Computed values of outward shift of the neighbours and defect formation energy for point defects in crystals that contain hydrogen

My calculations with PBE in VASP 6.6.1 gave the outward shift of the neighbours and defect formation energy of the 12 point defects in crystals that contain hydrogen shown in the table.

| crystal | crystal structure | defect | mean outward shift of neighbours (Å) | defect formation energy (eV) |
|---|---|---|---|---|
| MgH2SeO5 | C2/c | Se-on-Mg antisite, cell of 36 atoms | 0.30 | 7.525 |
| LiScCoH5 | P4/nmm | Co-on-Li antisite, cell of 32 atoms | −0.10 | 2.727 |
| ZrTi2H3 | Ama2 | Ti-on-Zr antisite, cell of 24 atoms | −0.12 | 0.144 |
| CaH2O2 | – | Ca vacancy, sheet, cell of 34 atoms | 0.06 | 9.960 |
| MgH4Cl2O2 | C2/m | O vacancy, cell of 35 atoms | −0.64 | 3.499 |
| H4NF | P6_3mc | F vacancy, cell of 35 atoms | 0.03 | 5.968 |
| BaSrH4 | P4/mmm | H vacancy, cell of 23 atoms | −0.06 | 0.742 |
| NbH2 | fluorite | H vacancy, cell of 23 atoms | −0.03 | −0.001 |
| KCuH3 | I4/mcm | H vacancy (1-fold site), cell of 29 atoms | 0.36 | 0.198 |
| MgMoH2O5 | P-1 | Mg vacancy, cell of 35 atoms | 0.00 | 8.225 |
| HfVH4 | R-3m | Hf-on-V antisite, cell of 24 atoms | 0.11 | −0.888 |
| BaTiTe2H2 | Pmm2 | Te vacancy (10-fold site), +0.75% biaxial strain in the (100) plane, cell of 23 atoms | −0.15 | 1.548 |

As far as this table shows, the outward shift of the neighbours does not follow the defect formation energy in any obvious way. Here the defects carry no charge, and their energies assume that atoms are exchanged with the pure elements.